# Transverse speed of sound, formation energy and Poisson's ratio of crystals of space group R3

For 15 crystals of space group R3, the transverse speed of sound, formation energy and Poisson's ratio were obtained from SevenNet-l3i5 calculations carried out in SevenNet, and the results are compiled below.

| crystal | transverse speed of sound (km/s) | formation energy (eV/atom) | Poisson's ratio |
|---|---|---|---|
| Al2Hg3S6 | 1.708 | −0.53 | 0.319 |
| Li2BiSbO6 | 1.894 | −1.44 | 0.358 |
| CdBiO3 | 1.938 | −1.02 | 0.354 |
| Ni6IrRuSi6Ge2 | 2.032 | −0.44 | 0.400 |
| LiTi2SbS6 | 2.295 | −1.00 | 0.337 |
| Ru4Si3Ge | 2.488 | −0.55 | 0.328 |
| Ba3MgZn2B3O9F3 | 2.570 | −2.72 | 0.332 |
| Ga2InBiO6 | 2.644 | −1.54 | 0.341 |
| MgHgGeSnO6 | 2.676 | −1.54 | 0.323 |
| Li2TaNbO6 | 3.077 | −2.59 | 0.284 |
| LaLuYScO6 | 3.157 | −3.47 | 0.288 |
| Lu2ScAlO6 | 3.230 | −3.40 | 0.306 |
| LuAl2GaO6 | 3.664 | −2.83 | 0.297 |
| Sc2AlN3 | 4.188 | −1.57 | 0.326 |
| ScAl5N6 | 5.340 | −1.46 | 0.280 |

The formation energies range from −3.47 eV/atom for LaLuYScO6 to −0.44 eV/atom for Ni6IrRuSi6Ge2. Crystals with a higher transverse speed of sound tend to show a lower formation energy. This tendency is not followed by ScAl5N6 and Ba3MgZn2B3O9F3. Although the transverse speed of sound of ScAl5N6 is higher (5.340 km/s against 2.570 km/s), its formation energy of −1.46 eV/atom is higher than the −2.72 eV/atom of Ba3MgZn2B3O9F3. The trend is also broken by Ru4Si3Ge and Li2BiSbO6, since the transverse speed of sound of Ru4Si3Ge (2.488 km/s) is higher than that of Li2BiSbO6 (1.894 km/s), while the formation energy of Ru4Si3Ge (−0.55 eV/atom) is higher than that of Li2BiSbO6 (−1.44 eV/atom). A mean formation energy of −3.23 eV/atom is found for the 3 crystals that contain lutetium, and of −1.37 eV/atom for the others.